**Change in volume per atom and distance to the site's neighbours of point defects in crystals that contain germanium from calculation**

The following table gives the change in volume per atom and distance to the site's neighbours for 19 point defects in crystals that contain germanium. These values come from LDA calculations carried out in CP2K 2026.2.

| crystal | crystal structure | defect | change in volume (%) | mean distance to neighbours (Å) |
|---|---|---|---|---|
| GeO2 | rutile | 25% Se | 7.0 | 2.00 |
| SiGe | P-3m1 | 16.7% Pb | 5.2 | 2.53 |
| GeSb2S4 | R3m | 25% Cl, −0.8% biaxial strain in the (0001) plane | 5.0 | 2.69 |
| SiGe6 | Cm | Sb-doped, cell of 28 atoms | 2.8 | 2.60 |
| Ti3GeC2 | P6_3/mmc | 25% B | 2.1 | 2.17 |
| Zr4Ge3Sn | P3m1 | 16.7% Sb, +2.4% biaxial strain in the (0001) plane | 2.0 | 2.89 |
| SiGe5Sn2 | R3m | 12.5% Bi | 1.2 | 2.69 |
| GeSn | Imm2 | 10% As | 1.2 | 2.67 |
| Si3Ge4Sn | Amm2 | Ga-doped, −2% biaxial strain in the (001) plane, cell of 32 atoms | -0.6 | 2.39 |
| Ge2BiSbTe5 | Cm | Cd-doped, cell of 36 atoms | -0.8 | 3.00 |
| Ge7Sn | Cm | As-doped, cell of 32 atoms | -0.8 | 2.49 |
| GeTe | R3m | Sb-doped, cell of 32 atoms | -1.0 | 2.89 |
| Si6GeSn | P-42m | P-doped, cell of 32 atoms | -1.0 | 2.33 |
| Ge2TeS | Pm | 12.5% P | -1.1 | 2.47 |
| Ge2As2Te5 | P-3m1 | 12.5% Si | -1.3 | 2.86 |
| LaCu2Ge2 | I4/mmm | 25% Si | -1.3 | 2.37 |
| GeSn3O8 | P2 | Ti-doped, cell of 24 atoms | -1.8 | 1.95 |
| Zr2SiGeO8 | P-4m2 | Al-doped, cell of 24 atoms | -5.1 | 1.72 |
| GeBi2Te4 | R3m | 25% As | -8.3 | 2.96 |

Ordering the crystals by change in volume per atom does not produce a recognizable trend in the distance to the site's neighbours. The mean change in volume per atom is -2.5 % among the 5 crystals that contain tellurium and 1.1 % among the rest.